**Calculated cohesive energies for crystals that contain boron**

The cohesive energies of 11 crystals that contain boron were calculated with r2SCAN, using VASP, and are given in the table. Structures were relaxed beforehand with HSE06. Mean atomic mass is taken from the formula alone.

```
crystal           cohesive energy (eV/atom)  mean atomic mass (u)
LiAgB2O4 (I-4)                        5.453                    25
BP (wurtzite)                         5.254                    21
B4AsP3 (Cm)                           5.082                    26
B2AsP (Cm)                            4.920                    32
BAs (wurtzite)                        4.618                    43
LiBS2 (I-42d)                         4.330                    20
AlB2SbP2 (P3m1)                       4.279                    39
LiAgB2S4 (I-4)                        4.192                    33
AgBS2 (I-42d)                         4.058                    46
AlB2SbAs2 (P3m1)                      3.993                    53
LiAgB2Se4 (I-4)                       3.759                    57
```

A higher cohesive energy generally goes with a lower mean atomic mass here, though not in every case. One exception: the cohesive energy of B4AsP3 is higher than that of LiBS2, 5.082 eV/atom against 4.330 eV/atom, yet its mean atomic mass, 26 u, is higher than 20 u. Crystals that contain phosphorus (4 of them) average 4.884 eV/atom in cohesive energy. The others average 4.343 eV/atom.